Calculated gap between filled and empty levels and outward shift of the neighbours of point defects in crystals that contain carbon

Listed here are the gap between filled and empty levels and outward shift of the neighbours of 8 point defects in crystals that contain carbon, each value calculated with PBE in GPAW.

<table>
<tr><th>crystal</th><th>crystal structure</th><th>defect</th><th>gap between filled and empty levels (eV)</th><th>mean outward shift of neighbours (Å)</th></tr>
<tr><td>Si5SnC6</td><td>P3m1</td><td>Si vacancy (site 3 of 5), cell of 35 atoms</td><td>0.0</td><td>0.3</td></tr>
<tr><td>SiC</td><td>R3m</td><td>Si vacancy, −1% biaxial strain in the (111) plane, cell of 53 atoms</td><td>0.0</td><td>0.2</td></tr>
<tr><td>GeC3</td><td>P-4m2</td><td>Ge vacancy, cell of 31 atoms</td><td>1.2</td><td>-0.2</td></tr>
<tr><td>TiSiC2</td><td>P6_3mc</td><td>Si-on-C antisite (next to 3 Si and 1 Ti), cell of 32 atoms</td><td>0.1</td><td>0.3</td></tr>
<tr><td>SiC4</td><td>R3m</td><td>C vacancy (site 7 of 8), cell of 39 atoms</td><td>0.0</td><td>0.1</td></tr>
<tr><td>Si2SnC3</td><td>P3m1</td><td>C-on-Si antisite (site 2 of 2), cell of 24 atoms</td><td>0.6</td><td>-0.2</td></tr>
<tr><td>GeSiC2</td><td>R3m</td><td>C vacancy (next to 3 Ge and 1 Si), cell of 27 atoms</td><td>0.0</td><td>-0.1</td></tr>
<tr><td>GeC</td><td>P6_3mc</td><td>C-on-Ge antisite (site 1 of 3), cell of 36 atoms</td><td>1.9</td><td>-0.3</td></tr>
</table>

In most pairs of crystals, the one with the larger outward shift of the neighbours has the smaller gap between filled and empty levels. I note the Si-on-C antisite in TiSiC2 and the C vacancy in SiC4 as one departure from the rule. The outward shift of the neighbours of the Si-on-C antisite in TiSiC2 (0.3 Å) is larger than that of the C vacancy in SiC4 (0.1 Å), and still its gap between filled and empty levels, 0.1 eV, is larger than 0.0 eV. The 3 crystals that contain germanium have a mean gap between filled and empty levels of 1.0 eV, the others one of 0.1 eV.